The densities of states near the Fermi level listed here for 12 crystals that contain tellurium are calculated values. We obtained them with PBEsol in FLEUR. The structures used here are not relaxed with the same method. They were relaxed earlier with PBE. The mean atomic mass is included for reference. It follows from the formula and involves no calculation of the crystal.

| crystal | structure | DOS within 0.2 eV of the Fermi level (states/eV per atom) | mean atomic mass (u) |
|---|---|---|---|
| Cu3TeC | Amm2 | 0.526 | 66.05 |
| Zr2TeN | P4/mmm | 0.761 | 81.01 |
| YTe | rock salt | 0.604 | 108.25 |
| Cu3TeC | Pmmm | 0.683 | 66.05 |
| Ti5Te4 | I4/m | 0.775 | 83.30 |
| InTe | rock salt | 0.503 | 121.21 |
| NbBiTe2 | P-3m1 | 0.926 | 139.27 |
| Sn2TeN | Pmm2 | 0.387 | 94.76 |
| ZnTe | NiAs type | 0.292 | 96.49 |
| Y2PTe2O | P-3m1 | 0.577 | 80.00 |
| CdTe | rock salt | 0.449 | 120.00 |
| MgSnTeS | P4/mmm | 0.092 | 75.67 |

The highest density of states near the Fermi level here is that of NbBiTe2, 0.926 states/eV per atom, and the lowest is that of MgSnTeS, 0.092 states/eV per atom. The density of states near the Fermi level and the mean atomic mass do not follow each other in any clear way here.